**Table of bulk modulus and shear modulus: crystals that contain vanadium**

Below are the bulk modulus and shear modulus of 9 crystals that contain vanadium, all calculated in MACE at the MACE-MPA-0 level.

| crystal | bulk modulus (GPa) | shear modulus (GPa) |
|---|---|---|
| Ta5VN3 (Cm) | 294.3 | 109 |
| NbV2B2C (P-3m1) | 282.0 | 153 |
| V4MoN5 (R-3m) | 270.8 | 83 |
| Zr2VCN2 (I4mm) | 233.3 | 134 |
| Zr2VRu3Si3 (Amm2) | 206.4 | 86 |
| TaVP2 (Imm2) | 201.9 | 132 |
| VMoAs2 (P-6m2) | 140.9 | 49 |
| HfTi2VO8 (Pm) | 103.6 | 23 |
| V4InAuSe8 (F-43m) | 65.7 | 13 |

The highest shear modulus belongs to NbV2B2C (153 GPa), the lowest to V4InAuSe8 (13 GPa). In most pairs of crystals, the one with the higher shear modulus also has the higher bulk modulus. TaVP2 goes against this: its shear modulus is higher than that of V4MoN5 (132 GPa against 83 GPa), yet its bulk modulus is lower (201.9 GPa against 270.8 GPa). Such calculations cannot tell whether each of these crystals can be made. Some exist only on paper.